Using VASP at the PBEsol level, we calculated the distance to the site's neighbours and change in volume per atom of 11 point defects in crystals that contain gallium. The results are tabulated below.

```
crystal,crystal structure,defect,mean distance to neighbours (Å),change in volume (%)
Al2GaIn3P6,P3m1,4.17% Sn,2.70,1.240
Ga2In2AsP3,R3m,"Se-doped, cell of 32 atoms",2.64,1.845
Al7GaSb4As4,Cm,12.5% Sn,2.62,-0.074
Ga3AgAs2Se2,P-4m2,"In-doped, cell of 32 atoms",2.60,1.407
LaGa2Pt3,P6/mmm,25% Al,2.55,-0.142
GaInP2,Cm,11.1% Hf,2.50,0.407
AlGaInAs3,P3m1,25% Si,2.45,0.422
Al5GaP6,Pm,"S-doped, cell of 24 atoms",2.43,-0.696
AlGa3SbP3,P3m1,"Zn-doped, cell of 32 atoms",2.42,-0.861
Sc5GaN6,P4/mmm,"Ca-doped, cell of 48 atoms",2.33,1.112
GaInN2,P3m1,25% Si,1.91,-4.975
```

In terms of distance to the site's neighbours, the extremes are Al2GaIn3P6 with 4.17% Sn (2.70 Å) and GaInN2 with 25% Si (1.91 Å). Crystals with a larger distance to the site's neighbours generally have a larger change in volume per atom as well, although the trend is not without exceptions. LaGa2Pt3 with 25% Al and Ca-doped Sc5GaN6 go against this tendency. LaGa2Pt3 with 25% Al has the larger distance to the site's neighbours (2.55 Å against 2.33 Å), yet its change in volume per atom is smaller (−0.142 % against 1.112 %).